For 10 point defects in crystals that contain oxygen, the change in volume per atom and distance to the site's neighbours were calculated with SevenNet-0 using SevenNet. The results are tabulated below.

| crystal | crystal structure | defect | change in volume (%) | mean distance to neighbours (Å) |
|---|---|---|---|---|
| SrAu2O4 | I4_1/a | Ba-doped, cell of 28 atoms | 2.368 | 2.78 |
| TiO2 | Pnma | V-doped, cell of 24 atoms | -0.076 | 1.90 |
| Zr2HfTiO8 | I-4 | V-doped, cell of 48 atoms | 1.630 | 1.84 |
| La2MgHfO6 | P2_1/c | 8.33% N | 1.188 | 2.30 |
| ZrHfSi2O8 | I-4m2 | Ga-doped, cell of 48 atoms | 1.466 | 1.82 |
| Bi13O20 | I23 | Te-doped, cell of 33 atoms | 2.879 | 1.99 |
| NbAlO4 | C2/m | 25% Sn | 1.424 | 2.08 |
| Mg2SiO4 | P-3m1 | 6.25% N | 1.251 | 1.74 |
| OsO3 | ReO3 type | Cl-doped, cell of 32 atoms | -4.727 | 2.27 |
| LaTa3O9 | C2/m | Cl-doped, cell of 26 atoms | 3.725 | 2.44 |

In this table, knowing the change in volume per atom of a crystal said little about its distance to the site's neighbours. Cl-doped LaTa3O9 came out with the largest change in volume per atom (3.725 %), while Cl-doped OsO3 had the smallest change in volume per atom (-4.727 %).